Band gap, formation energy and lattice parameter b in crystals of space group Pmmm that contain lead, computed values

For 6 crystals of space group Pmmm that contain lead, band gap, formation energy and lattice parameter b were computed using PBE in GPAW, and the results are collected below.

\begin{tabular}{lrrr}
\hline
crystal & band gap (eV) & formation energy (eV/atom) & b (Å) \\
\hline
CsPbIF2 & 2.90 & -2.04 & 4.63 \\
Cs2SnPbI3Cl3 & 1.02 & -1.29 & 6.16 \\
Cs2SnPbI5Cl & 0.99 & -1.15 & 6.36 \\
Na2In3Sn2Pb & 0.00 & -0.10 & 4.80 \\
La2In3Sn2Pb & 0.00 & -0.53 & 4.90 \\
Li2In3Sn2Pb & 0.00 & -0.14 & 4.71 \\
\hline
\end{tabular}

For these entries, lattice parameter b and band gap appear unrelated. The 3 crystals that contain indium have a mean lattice parameter b of 4.80 Å. The others average 5.72 Å.